For 11 films that contain silicon I computed the density of states near the Fermi level and work function with rSCAN in GPAW 26.7.0, and the results are collected in the table below. The geometries used here come from an earlier relaxation with PBEsol.

| crystal | crystal structure | film | DOS within 0.2 eV of the Fermi level (states/eV per atom) | work function (eV) |
|---|---|---|---|---|
| BaSi(001) | Cmcm | 10.2 Å | 0.643 | 2.55 |
| W3Si4Ge2(001) | C2/m | 13.5 Å | 0.416 | 4.14 |
| Ni2CuSi3(111) | – | 12 Å, Cu at the surface | 0.286 | 4.24 |
| WMoSi4(010) | P2_1/m | 9.0 Å | 0.407 | 4.34 |
| CoSi2(110) | fluorite | 9.4 Å | 0.539 | 5.06 |
| Si2GeC(110) | Pmn2_1 | 9.2 Å | 0.179 | 4.44 |
| HfTa2Ga2Si2Ge2(001) | – | 13 Å, Ga at the surface | 0.401 | 4.17 |
| HfTiSi2(100) | Pmn2_1 | 7.4 Å | 0.531 | 3.85 |
| LaCu2Si2(100) | I4/mmm | 4.1 Å | 0.367 | 3.84 |
| Co2NiSiGe(11-20) | P3m1 | 3.8 Å | 0.932 | 4.83 |
| WSiGe(110) | I4mm | 11.5 Å | 0.555 | 4.38 |

The density of states near the Fermi level is highest for Co2NiSiGe(11-20), at 0.932 states/eV per atom, and lowest for Si2GeC(110), at 0.179 states/eV per atom. The work function does not follow the density of states near the Fermi level in any clear way in this set. CoSi2(110) and HfTiSi2(100) are close in density of states near the Fermi level (0.539 states/eV per atom compared with 0.531 states/eV per atom) while their work function values, 5.06 eV and 3.85 eV, are well apart.